For 14 copper vacancies, the table gives the defect formation energy and outward shift of the neighbours. These are calculated values, obtained with PBEsol in VASP.

| crystal | crystal structure | defect | defect formation energy (eV) | mean outward shift of neighbours (Å) |
|---|---|---|---|---|
| AlGaCu | half-Heusler | Cu vacancy, cell of 23 atoms | 1.1 | -0.08 |
| Al6Cu | C2/m | Cu vacancy, cell of 34 atoms | 0.7 | -0.01 |
| LaCu5 | P6/mmm | Cu vacancy (6-fold site), cell of 35 atoms | 0.8 | 0.01 |
| CoCu | WC type | Cu vacancy, cell of 35 atoms | 1.3 | -0.03 |
| CuS2 | Pa-3 | Cu vacancy, cell of 23 atoms | 0.5 | 0.06 |
| Mg3Cu8Pd | P-4m2 | Cu vacancy (12-fold site), cell of 23 atoms | 1.1 | -0.02 |
| TiNbAl5Cu | P4/mmm | Cu vacancy, cell of 31 atoms | 1.3 | 0.00 |
| AlCu6Ag7 | Pm | Cu vacancy (site 6 of 6), cell of 27 atoms | 0.8 | -0.01 |
| TiAlCu6 | Pmm2 | Cu vacancy (site 1 of 4), cell of 31 atoms | 1.2 | -0.03 |
| AlCu | C2/m | Cu vacancy (site 1 of 3), cell of 29 atoms | 0.6 | -0.06 |
| CuCrO2 | C2/m | Cu vacancy, cell of 31 atoms | 0.7 | 0.06 |
| Al4Cu | Immm | Cu vacancy, cell of 34 atoms | 0.8 | -0.01 |
| Ti2AlCu | Pmmm | Cu vacancy, cell of 31 atoms | 2.1 | 0.02 |
| NiCu3 | Cmmm | Cu vacancy (next to 10 Cu and 2 Ni), cell of 31 atoms | 1.3 | -0.03 |

We see no clear trend linking the outward shift of the neighbours to the defect formation energy in this set.

The defects are neutral, and their energies are for atoms exchanged with the pure elements.